The values in this table come from PBEsol calculations in VASP 6.6.1 and cover the formation energy, mean nearest-neighbour distance and density of 9 crystals of space group C2/m. The mean atomic mass column derives from the formula of each crystal, not from the calculations.

```
crystal    formation energy (eV/atom)  mean nearest-neighbour distance (Å)  density (g/cm³)  mean atomic mass (u)
YAl2GaN4                       −1.072                                2.054             5.49                  33.6
YNbO4                          −3.204                                1.965             4.51                  41.0
HfTi2WO8                       −2.921                                1.972             7.31                  48.8
Mn3Fe4Ni                        0.104                                2.410             8.55                  55.9
Co2CuBiO4                      −0.893                                1.968             8.41                  56.8
YGaInP3                        −0.424                                2.635             5.09                  61.1
ZrTaC2                         −0.835                                2.236            10.45                  74.0
Hf4ZnAu                        −0.324                                2.897            13.94                 162.7
Au3SnBi2                        0.037                                2.856            13.30                 187.9
```

The table shows a tendency for the mean atomic mass to increase along with the density. HfTi2WO8 departs from this tendency: its density is higher than that of YGaInP3 (7.31 g/cm³ against 5.09 g/cm³), yet its mean atomic mass is lower (48.8 u against 61.1 u). The heavier atoms of YGaInP3 would on their own raise the density, but the volume per atom of YGaInP3, 19.920 Å³, exceeds that of HfTi2WO8, 11.094 Å³, by enough to make YGaInP3 the less dense crystal. The highest density belongs to Hf4ZnAu (13.94 g/cm³), the lowest to YNbO4 (4.51 g/cm³). Among the 3 crystals that contain yttrium, the mean density is 5.03 g/cm³, against 10.33 g/cm³ for all other entries.